The table lists the band gaps of 12 crystals of space group R-3m that contain tellurium, calculated with r2SCAN in VASP 6.6.1. All calculations used structures previously relaxed with PBE. The column for mean atomic mass followed from the composition alone and did not depend on the calculations.

\begin{tabular}{lrr}
\hline
crystal & mean atomic mass (u) & band gap (eV) \\
\hline
Sr2TeO & 80 & 1.44 \\
NaBiTe2 & 122 & 1.38 \\
Ca2TeO & 56 & 1.02 \\
Pb2TeS & 144 & 0.92 \\
TlBiTe2 & 167 & 0.67 \\
TlSbTe2 & 145 & 0.33 \\
GeSnTe2 & 112 & 0.29 \\
ZnGeTe2 & 98 & 0.00 \\
AlAgTe2 & 98 & 0.00 \\
AgSbTe2 & 121 & 0.00 \\
GeSb2Te4 & 118 & 0.00 \\
GeBi2Te4 & 143 & 0.00 \\
\hline
\end{tabular}

We found no systematic connection between the band gap and the mean atomic mass here. For the 4 crystals that contain germanium, the mean band gap came to 0.07 eV. For the remaining crystals it came to 0.72 eV.